Table entries give the lattice parameter a and density for 15 crystals with the cubic Laves structure. These values come from SevenNet-l3i5 calculations carried out in SevenNet. The column of mean atomic masses is derived from the formula, not from the calculations.

| crystal | a (Å) | mean atomic mass (u) | density (g/cm³) |
|---|---|---|---|
| Li2Y | 8.22 | 34 | 2.46 |
| Be2Cu | 6.02 | 27 | 4.96 |
| MgCu2 | 7.03 | 50 | 5.80 |
| ScNi2 | 6.90 | 54 | 6.57 |
| KBi2 | 9.61 | 152 | 6.85 |
| CaPd2 | 7.75 | 84 | 7.21 |
| RbBi2 | 9.70 | 168 | 7.33 |
| CsBi2 | 9.82 | 184 | 7.73 |
| Zn2Cu | 6.92 | 65 | 7.78 |
| HfZn2 | 7.36 | 103 | 10.32 |
| TaV2 | 7.14 | 94 | 10.33 |
| HfMo2 | 7.59 | 123 | 11.27 |
| HfFe2 | 6.99 | 97 | 11.30 |
| TaZn2 | 7.12 | 104 | 11.49 |
| LaIr2 | 7.74 | 174 | 14.98 |

Where the lattice parameter a is larger, the mean atomic mass is mostly higher too. The tendency does not hold for Li2Y and HfFe2. Of the two, Li2Y has the larger lattice parameter a, at 8.22 Å compared with 6.99 Å. Its mean atomic mass, however, is lower: 34 u compared with 97 u. The lattice parameter a increases at every step of the series KBi2 9.61 Å, RbBi2 9.70 Å, CsBi2 9.82 Å. The lattice parameter a hardly separates CaPd2 (7.75 Å) from LaIr2 (7.74 Å). The mean atomic mass does, with 84 u against 174 u. The lattice parameter a ranges from 6.02 Å for Be2Cu to 9.82 Å for CsBi2.